Data set: mean nearest-neighbour distance and surface energy of films with (010) faces

Here we report the mean nearest-neighbour distance and surface energy for 18 films with (010) faces, all calculated with SevenNet-l3i5+D3(BJ) using SevenNet.

```
crystal         crystal structure    film  mean nearest-neighbour distance (Å)  surface energy (J/m²)
SiGeN2O(010)                   Cm   4.5 Å                                 1.69                  2.278
Al2SiGeO7(010)                 Cm   7.8 Å                                 1.73                  1.759
ZrSi3O8(010)                 Cmmm   9.5 Å                                 1.78                  1.297
Ga3AlN4(010)                   Cm   4.8 Å                                 1.87                  2.192
ScAl3N4(010)                   Cm   8.1 Å                                 1.87                  2.109
AlInCu2O4(010)               C2/m   7.5 Å                                 1.87                  1.090
AlAgO2(010)                Pna2_1  10.3 Å                                 1.89                  1.607
MgZn3O4(010)                   Cm   6.5 Å                                 1.93                  1.304
YTaO4(010)                   C2/c  11.1 Å                                 1.95                  1.560
Zn2CdO3(010)                 Imm2  10.0 Å                                 1.98                  1.134
CdPdO3(010)                    Cc   7.1 Å                                 2.00                  0.555
ZrHfO4(010)                P2_1/m   7.1 Å                                 2.03                  1.310
Ba2LaNbO6(010)               C2/m   6.1 Å                                 2.14                  1.039
YF3(010)                     Pnma  10.4 Å                                 2.28                  0.662
Zn2SeS(010)                Pmc2_1  13.4 Å                                 2.35                  0.561
Mg4TeSe3(010)                  Cm  10.7 Å                                 2.55                  0.609
GaInSbAs(010)                Pmm2  11.0 Å                                 2.61                  0.615
ZnCd3Te4(010)                  Cm   6.8 Å                                 2.72                  0.338
```

SiGeN2O(010) has the highest surface energy in the table, at 2.278 J/m², and ZnCd3Te4(010) has the lowest, at 0.338 J/m². The surface energy and the mean nearest-neighbour distance tend to move in opposite directions: a higher surface energy usually comes with a smaller mean nearest-neighbour distance. AlAgO2(010) breaks the pattern relative to ZrSi3O8(010). Its surface energy is higher (1.607 J/m² against 1.297 J/m²), while its mean nearest-neighbour distance is larger (1.89 Å against 1.78 Å). For the 3 crystals that contain nitrogen, the surface energy averages 2.193 J/m², compared with 1.029 J/m² for the rest.